For 10 crystals of four elements, the density, mean nearest-neighbour distance and density of states near the Fermi level were calculated with PBEsol using the unnamed plane-wave code. The results are collected in the following table.

| crystal | structure | density (g/cm³) | mean nearest-neighbour distance (Å) | DOS within 0.2 eV of the Fermi level (states/eV per atom) |
|---|---|---|---|---|
| TiVSiGe | Cmm2 | 5.88 | 2.4966 | 0.67 |
| Sc2Al2SiC2 | R3m | 2.91 | 2.1778 | 0.55 |
| Cu2SiSnP4 | I-4 | 4.34 | 2.2780 | 0.48 |
| SrZnRuO4 | I4mm | 6.07 | 1.9605 | 0.46 |
| SrZnOsO4 | I4mm | 7.55 | 1.9812 | 0.43 |
| AlSb4As3P2 | I-4m2 | 4.85 | 2.6115 | 0.39 |
| HfTa2Nb2N5 | I4/mmm | 12.34 | 2.1740 | 0.36 |
| Ta2AlCN2 | Pm | 10.74 | 2.0673 | 0.35 |
| Zr2NbCN2 | I4mm | 7.50 | 2.2284 | 0.31 |
| Co2Pt2Si3Ge | Pm | 10.30 | 2.2981 | 0.24 |

At the two ends of the range in density of states near the Fermi level are Co2Pt2Si3Ge, with 0.24 states/eV per atom, and TiVSiGe, with 0.67 states/eV per atom. Across the table, the density of states near the Fermi level tends to decrease as the density increases, though not in every case. Not every pair follows the trend, however. TiVSiGe has a higher density than Cu2SiSnP4, with 5.88 g/cm³ compared with 4.34 g/cm³, but its density of states near the Fermi level of 0.67 states/eV per atom is higher than the 0.48 states/eV per atom of Cu2SiSnP4. It should be borne in mind that these calculations do not show whether every crystal listed can be made. Some are known only as hypothetical structures.